# Results for crystals of space group P-4m2: minimum direct gap and formation energy

The table below lists the minimum direct gap and formation energy of 9 crystals of space group P-4m2, all calculated with LDA in the unnamed code.

| crystal | minimum direct gap (eV) | formation energy (eV/atom) |
|---|---|---|
| Zr3HfSe8 | 0.2 | -1.0978 |
| Zr3HfS8 | 0.7 | -1.5126 |
| Ti2Pt2SiGe | 0.9 | -0.9608 |
| GaAlAs2 | 1.0 | -0.3926 |
| Al2AsP | 1.3 | -0.5336 |
| HfTiO4 | 2.4 | -3.5221 |
| LuTaO4 | 2.7 | -3.4320 |
| Zr3HfO8 | 4.1 | -3.8144 |
| ZrHfO4 | 4.3 | -3.8194 |

- The formation energy ranges from -3.8194 eV/atom for ZrHfO4 up to -0.3926 eV/atom for GaAlAs2.
- There is a rough trend that the formation energy is lower where the minimum direct gap is larger.
- The trend breaks for GaAlAs2 and Zr3HfSe8. GaAlAs2 has a minimum direct gap of 1.0 eV and Zr3HfSe8 one of 0.2 eV, yet the formation energy is -0.3926 eV/atom for GaAlAs2 and -1.0978 eV/atom for Zr3HfSe8, so higher for GaAlAs2.